For 20 crystals of space group Immm I calculated the formation energy and shear modulus with MACE-MPA-0 in MACE. The results are in the table that follows.

| crystal | formation energy (eV/atom) | shear modulus (GPa) |
|---|---|---|
| Lu2TaNbO8 | −3.3004 | 81.9 |
| Eu2MgO3 | −2.7365 | 55.7 |
| Ca2ZnO3 | −2.5019 | 41.3 |
| Y2Sc5N7 | −1.8480 | 145.2 |
| Y3Sb2P | −1.2836 | 42.3 |
| Zr2MoN3 | −1.2548 | 80.3 |
| Sc2InN3 | −1.1994 | 120.4 |
| YSc2Sb3 | −0.9987 | 38.2 |
| Ta2Nb3C5 | −0.5853 | 196.3 |
| Co2IrSi6 | −0.4818 | 44.8 |
| TiTaSi2 | −0.3892 | 65.3 |
| KNi2Sb2P2 | −0.2498 | 15.4 |
| NiPd2Si6 | −0.2360 | 23.5 |
| CoNi2Ge6 | −0.1693 | 38.8 |
| Ni3CuSn2 | −0.1367 | 40.1 |
| AlIn2Fe3Co6 | −0.0571 | 76.0 |
| WB4 | −0.0526 | 193.1 |
| Pd3Pt2 | −0.0271 | 57.4 |
| Co2Ni2Rh | 0.0385 | 102.6 |
| Au3Ir2 | 0.4372 | 44.9 |

Within this table, the formation energy does not follow the shear modulus in either direction. Lu2TaNbO8 and Zr2MoN3 have nearly the same shear modulus (81.9 GPa and 80.3 GPa) but clearly different formation energies (−3.3004 eV/atom and −1.2548 eV/atom).

The 3 crystals that contain oxygen have a mean formation energy of −2.8463 eV/atom. For the others the mean is −0.4996 eV/atom. No crystal in the table exceeds Au3Ir2 in formation energy (0.4372 eV/atom), and none falls below Lu2TaNbO8 (−3.3004 eV/atom).